Computed volume per atom and minimum direct gap across crystals of three elements

For this screening we calculated the volume per atom and minimum direct gap of 11 crystals of three elements using vdW-DF2 as implemented in SIESTA, and the results are collected in the table. The column with the mean atomic mass needs no calculation, since it follows from the chemical formula.

```
crystal   structure  volume per atom (Å³)  mean atomic mass (u)  minimum direct gap (eV)
ZnSiO3         C2/m                  10.3                    28                      2.6
LaB3O6           C2                  11.4                    27                      4.3
MgCN2          R-3m                  11.6                    16                      4.6
WMoO6          Amm2                  15.0                    47                      1.4
WSiO5          I4mm                  15.5                    42                      1.7
VAsO5           P-1                  15.8                    29                      1.3
SrZrO3           Cm                  16.1                    45                      3.5
KClO3        P2_1/m                  17.6                    25                      4.7
Li4BrCl3       Cmmm                  18.9                    27                      5.3
KBrO3        P2_1/m                  19.1                    33                      3.6
TiPbCl6          R3                  27.9                    58                      1.9
```

Li4BrCl3 stands out with the largest minimum direct gap in the table (5.3 eV), and VAsO5 has the smallest minimum direct gap (1.3 eV). Sorting the table by minimum direct gap shows that the mean atomic mass mostly goes the other way, so a larger minimum direct gap tends to go with a lower mean atomic mass. Compare SrZrO3 with VAsO5: the minimum direct gap is larger for SrZrO3 (3.5 eV against 1.3 eV), while the mean atomic mass is higher (45 u against 29 u).